## Worked example: density and mean nearest-neighbour distance of crystals of space group Pm

For this exercise we take 10 crystals of space group Pm and tabulate their density and mean nearest-neighbour distance, values that were calculated with PET-OMat-S using UPET 0.3.1.

```json
[
  {"crystal": "TiNi2PtSi4", "density (g/cm³)": 7.0, "mean nearest-neighbour distance (Å)": 2.393},
  {"crystal": "CsRbCdSnI6", "density (g/cm³)": 4.4, "mean nearest-neighbour distance (Å)": 3.187},
  {"crystal": "Hf3Ge3N8", "density (g/cm³)": 7.0, "mean nearest-neighbour distance (Å)": 1.916},
  {"crystal": "ScIn3N4", "density (g/cm³)": 5.9, "mean nearest-neighbour distance (Å)": 2.148},
  {"crystal": "NbW2CN2", "density (g/cm³)": 12.2, "mean nearest-neighbour distance (Å)": 2.060},
  {"crystal": "CoNi3Ge4", "density (g/cm³)": 8.1, "mean nearest-neighbour distance (Å)": 2.350},
  {"crystal": "Al2InBN4", "density (g/cm³)": 4.6, "mean nearest-neighbour distance (Å)": 1.763},
  {"crystal": "YGa3N4", "density (g/cm³)": 5.5, "mean nearest-neighbour distance (Å)": 1.987},
  {"crystal": "GeSnBiSb3Te8", "density (g/cm³)": 6.6, "mean nearest-neighbour distance (Å)": 2.958},
  {"crystal": "TiNb5W2C4", "density (g/cm³)": 9.4, "mean nearest-neighbour distance (Å)": 2.158}
]
```

The density is highest for NbW2CN2, at 12.2 g/cm³, and lowest for CsRbCdSnI6, at 4.4 g/cm³. In this set of crystals, knowing the mean nearest-neighbour distance tells us little about the density.